Computed maximum zone-centre phonon frequency without LO shift, Poisson's ratio and shear modulus for crystals of space group P4/mmm

Using VASP and PBEsol, we obtained the maximum zone-centre phonon frequency without LO shift, Poisson's ratio and shear modulus of 11 crystals of space group P4/mmm, listed in the table that follows.

| crystal | max. phonon at Γ, no LO shift (cm⁻¹) | Poisson's ratio | shear modulus (GPa) |
|---|---|---|---|
| HfNbN2 | 521.5 | 0.277 | 163 |
| CoPdSi4 | 395.8 | 0.355 | 53 |
| Ta2Al5Rh | 344.3 | 0.280 | 79 |
| Ti2TaRu3 | 313.6 | 0.318 | 102 |
| TiAl2Ag | 292.9 | 0.313 | 50 |
| CuAgCl2 | 230.6 | 0.439 | 8 |
| Hf2NiRu | 185.5 | 0.332 | 69 |
| NaSn | 180.2 | 0.246 | 20 |
| Zr2NiAg | 179.3 | 0.380 | 32 |
| Hg2Pt | 168.0 | 0.365 | 32 |
| LuIn2Ge | 157.2 | 0.316 | 30 |

As a rule, though not a strict one, the maximum zone-centre phonon frequency without LO shift increases along with the shear modulus. Compare Hg2Pt and CuAgCl2. Hg2Pt has the higher shear modulus, 32 GPa against 8 GPa, yet the maximum zone-centre phonon frequency without LO shift of Hg2Pt, at 168.0 cm⁻¹, is lower than the 230.6 cm⁻¹ of CuAgCl2. At the top end of the maximum zone-centre phonon frequency without LO shift values sits HfNbN2 with 521.5 cm⁻¹. At the bottom end is LuIn2Ge with 157.2 cm⁻¹.